Each of the 7 films with (001) faces below appears with its minimum direct gap, ionisation energy and electron affinity, computed with TPSS in VASP 6.6.1. All calculations use structures relaxed beforehand with r2SCAN.

```
crystal,crystal structure,film,minimum direct gap (eV),ionisation energy (eV),electron affinity (eV)
In2AsP(001),P2_13,11.1 Å,0.621,4.912,4.29
MgTe(001),rock salt,9.0 Å,1.510,5.065,4.30
HfO2(001),rutile,8.0 Å,3.503,5.154,1.70
AgCl(001),rock salt,13.6 Å,2.423,5.369,4.27
NaI(001),rock salt,12.8 Å,4.087,6.036,1.95
BeO(001),P4_2/mnm,13.4 Å,5.723,6.977,1.25
CsReO4(001),I4_1/amd,7.3 Å,4.492,7.273,2.81
```

In general, a higher ionisation energy goes with a larger minimum direct gap in this table, though not in every case. One case against the tendency: AgCl(001), with a higher ionisation energy than HfO2(001) (5.369 eV against 5.154 eV), has a minimum direct gap of 2.423 eV, which is smaller than the 3.503 eV of HfO2(001).